Table of electron affinity, ionisation energy and minimum direct gap for sheets that contain bromine

Below are the electron affinity, ionisation energy and minimum direct gap of 11 sheets that contain bromine. All values were calculated with r2SCAN+rVV10 using VASP 6.6.1. Before these calculations, we relaxed all structures with PBE+D3(BJ).

| crystal | form | electron affinity (eV) | ionisation energy (eV) | minimum direct gap (eV) |
|---|---|---|---|---|
| Mg2BrCl3 | 2 layers | 1.964 | 8.22 | 6.25 |
| YBr3 | 3 layers | 3.509 | 7.74 | 4.23 |
| InBrO | 2 layers | 4.799 | 7.56 | 2.79 |
| CdHgBr4 | single layer | 4.783 | 7.37 | 2.59 |
| BiSbBr6 | 3 layers | 4.212 | 6.91 | 2.70 |
| SbBrO | 2 layers | 5.042 | 6.90 | 2.57 |
| ZrBrN | single layer | 4.684 | 6.61 | 2.35 |
| TiBrN | single layer | 5.672 | 6.55 | 0.88 |
| HfBrN | 2 layers | 4.239 | 6.47 | 2.76 |
| Sb2S2IBr | single layer | 3.794 | 5.88 | 2.10 |
| NbIBrO | single layer | 4.490 | 5.64 | 1.18 |

Of the crystals in the table, Mg2BrCl3 has the largest minimum direct gap, at 6.25 eV, and TiBrN the smallest, at 0.88 eV. As a rough rule here, the larger the minimum direct gap, the higher the ionisation energy. The trend does not hold for HfBrN compared with SbBrO. With 2.76 eV against 2.57 eV, HfBrN has the larger minimum direct gap, but its ionisation energy of 6.47 eV is lower than that of SbBrO, which is 6.90 eV.